Below are 16 crystals of space group R3m that contain nitrogen. Their volume per atom and density come from calculations with PBE in VASP. The column with the mean atomic mass needs no calculation. The formula is enough to find it.

| crystal | volume per atom (Å³) | density (g/cm³) | mean atomic mass (u) |
|---|---|---|---|
| Al5P4N | 18.698 | 2.423 | 27.3 |
| Al2AsN | 16.312 | 3.637 | 35.7 |
| BaHfNCl | 20.513 | 7.392 | 91.3 |
| InAlN2 | 13.246 | 5.322 | 42.5 |
| GaIn4As3N2 | 22.601 | 5.744 | 78.2 |
| Al4As3N | 20.067 | 3.586 | 43.3 |
| GaInAsN | 19.684 | 5.767 | 68.4 |
| GeSnN2 | 17.906 | 5.085 | 54.8 |
| B5P4N | 10.649 | 2.993 | 19.2 |
| In2AsN | 22.244 | 5.945 | 79.6 |
| InB4N5 | 7.754 | 4.885 | 22.8 |
| Ga5P4N | 19.031 | 4.245 | 48.7 |
| YSc2Al2N5 | 10.926 | 4.602 | 30.3 |
| Sc2AlBN4 | 9.262 | 4.118 | 23.0 |
| Ge3N2 | 14.107 | 5.789 | 49.2 |
| GaIn4N5 | 15.247 | 6.524 | 59.9 |

The density is highest for BaHfNCl, at 7.392 g/cm³. It is lowest for Al5P4N, at 2.423 g/cm³. There is a trend in the table. Crystals with a higher density tend to have a higher mean atomic mass. An exception is InB4N5. Its density is higher than that of Al4As3N, at 4.885 g/cm³ against 3.586 g/cm³. Its mean atomic mass is lower, though, at 22.8 u against 43.3 u. The atoms of Al4As3N are heavier than those of InB4N5. Still, Al4As3N has the lower density. This is because each atom takes more space, 20.067 Å³ against 7.754 Å³. 3 crystals in the table contain phosphorus. Their mean density is 3.220 g/cm³. The other crystals have a mean density of 5.261 g/cm³.